We calculated the surface energy, mean nearest-neighbour distance and electron affinity of 9 films with (11-20) faces that contain bismuth with PBE, using Quantum ESPRESSO 7.5, and collected the results in the table.

<table>
<tr><th>crystal</th><th>crystal structure</th><th>film</th><th>surface energy (J/m²)</th><th>mean nearest-neighbour distance (Å)</th><th>electron affinity (eV)</th></tr>
<tr><td>Ga5BiSb4(11-20)</td><td>R3m</td><td>6.6 Å</td><td>0.42</td><td>2.70</td><td>4.43</td></tr>
<tr><td>Sr2AgAuBi2(11-20)</td><td>P-6m2</td><td>9.8 Å</td><td>0.56</td><td>2.96</td><td>3.57</td></tr>
<tr><td>KBiO3(11-20)</td><td>R-3c</td><td>6.0 Å</td><td>0.47</td><td>2.19</td><td>5.51</td></tr>
<tr><td>GaInBi2(11-20)</td><td>P3m1</td><td>9.4 Å</td><td>0.20</td><td>2.82</td><td>3.90</td></tr>
<tr><td>MgSnBi2(11-20)</td><td>R3m</td><td>4.8 Å</td><td>0.27</td><td>2.86</td><td>4.04</td></tr>
<tr><td>LaBiS3(11-20)</td><td>P3m1</td><td>4.6 Å</td><td>0.29</td><td>2.69</td><td>3.93</td></tr>
<tr><td>LiBiO3(11-20)</td><td>R-3c</td><td>10.9 Å</td><td>0.98</td><td>1.97</td><td>7.21</td></tr>
<tr><td>Na3Li3Bi2(11-20)</td><td>P-6m2</td><td>7.8 Å</td><td>0.34</td><td>2.93</td><td>3.61</td></tr>
<tr><td>Bi(11-20)</td><td>R-3m</td><td>6.9 Å</td><td>0.38</td><td>2.96</td><td>4.28</td></tr>
</table>

- The largest electron affinity in the table belongs to LiBiO3(11-20) (7.21 eV), the smallest to Sr2AgAuBi2(11-20) (3.57 eV).
- Compare the electron affinity and mean nearest-neighbour distance columns: a larger electron affinity tends to go with a smaller mean nearest-neighbour distance.
- Not every pair follows this. For Bi(11-20) and GaInBi2(11-20) the electron affinity is 4.28 eV and 3.90 eV, and the mean nearest-neighbour distance is 2.96 Å and 2.82 Å, so Bi(11-20) has the larger electron affinity but the larger mean nearest-neighbour distance.